Crystals that contain hafnium, computed minimum direct gaps

Calculations with LDA in FLEUR were carried out for 11 crystals that contain hafnium. The table gives the resulting minimum direct gaps. The structures used here are those obtained from a relaxation with PBEsol. The mean atomic mass is not a product of the calculations. It is fixed by the chemical formula.

```
crystal            structure  minimum direct gap (eV)  mean atomic mass (u)
HfO2                I4_1/amd                    4.540                 70.16
HfO2                  P2_1/c                    3.985                 70.16
SrHfO3      cubic perovskite                    3.817                 62.82
HfO2                  rutile                    3.783                 70.16
BaSrHf2O6             P4/mmm                    3.708                 67.79
BaZrHfPbO6              Pmmm                    3.590                 71.02
ZrHfO4                  R-3m                    3.540                 55.62
Ba2HfO4               I4/mmm                    3.492                 73.88
HfTi3O8                 Cmmm                    2.043                 37.51
Hf2SN2              P6_3/mmc                    1.857                 83.41
Hf2GeO6                 Immm                    0.972                 58.40
```

The table does not suggest any clear connection between the mean atomic mass and the minimum direct gap. HfO2 (I4_1/amd) shows the largest minimum direct gap, 4.540 eV, whereas Hf2GeO6 shows the smallest, 0.972 eV.